Results for crystals of space group P3m1: maximum zone-centre phonon frequency without LO shift, volume per atom and formation energy

The maximum zone-centre phonon frequency without LO shift, volume per atom and formation energy of 8 crystals of space group P3m1 were computed with the unnamed code, using rVV10, and are shown in the following table.

| crystal | max. phonon at Γ, no LO shift (cm⁻¹) | volume per atom (Å³) | formation energy (eV/atom) |
|---|---|---|---|
| In2GeSb2Te7 | 156.0 | 32.3 | -0.1639 |
| Ga3GeSbSe7 | 215.7 | 24.1 | -0.3354 |
| HfTeS | 269.0 | 26.8 | -1.2024 |
| Ga4TeSe3 | 279.8 | 27.2 | -0.4807 |
| ZrSnSe2S2 | 304.9 | 25.0 | -0.9463 |
| WMoTe2Se2 | 317.2 | 23.9 | -0.2725 |
| MgZrGe2O5 | 673.7 | 15.4 | -2.0974 |
| Al3GaSbN3 | 733.4 | 15.0 | -0.9636 |

The maximum zone-centre phonon frequency without LO shift ranges from 156.0 cm⁻¹ for In2GeSb2Te7 to 733.4 cm⁻¹ for Al3GaSbN3. On the whole, a higher maximum zone-centre phonon frequency without LO shift goes together with a smaller volume per atom in this table. Compare Ga4TeSe3 with Ga3GeSbSe7. The maximum zone-centre phonon frequency without LO shift of Ga4TeSe3 is higher (279.8 cm⁻¹ against 215.7 cm⁻¹), while its volume per atom is larger (27.2 Å³ against 24.1 Å³), contrary to the tendency. The mean maximum zone-centre phonon frequency without LO shift is 255.5 cm⁻¹ for the 4 crystals that contain tellurium and 481.9 cm⁻¹ for all others.